**Lattice parameter a, static permittivity and minimum direct gap of crystals of space group R-3**

Using LDA in VASP, we computed the lattice parameter a, static permittivity and minimum direct gap of 13 crystals of space group R-3. The table summarizes what came out.

| crystal | a (Å) | static relative permittivity | minimum direct gap (eV) |
|---|---|---|---|
| Li2ZrMoO6 | 5.057 | 131.6 | 2.37 |
| Li2HfMoO6 | 5.052 | 73.8 | 2.43 |
| La2LuAlO6 | 5.639 | 31.5 | 4.19 |
| La2ScAlO6 | 5.513 | 31.2 | 4.42 |
| La2AlGaO6 | 5.392 | 28.7 | 4.30 |
| La2YAlO6 | 5.697 | 28.3 | 4.32 |
| Li2MoSnO6 | 5.040 | 27.9 | 2.77 |
| MgTiO3 | 5.006 | 17.7 | 3.61 |
| ScAlO3 | 4.998 | 14.8 | 4.54 |
| YAlO3 | 5.168 | 14.7 | 4.74 |
| MgSnO3 | 5.234 | 9.9 | 3.10 |
| MgSiO3 | 4.713 | 9.0 | 6.57 |
| CsAsF6 | 7.415 | 4.5 | 5.63 |

The highest static permittivity in the table belongs to Li2ZrMoO6, and the lowest static permittivity belongs to CsAsF6. The table shows an inverse tendency between static permittivity and minimum direct gap. A higher static permittivity mostly comes with a smaller minimum direct gap. When La2ScAlO6 and MgSnO3 are compared, the tendency is reversed: La2ScAlO6 has the higher static permittivity, 31.2 against 9.9, yet its minimum direct gap is larger, 4.42 eV against 3.10 eV. The mean static permittivity is 77.8 among the 3 crystals that contain molybdenum and 19.0 among those that do not.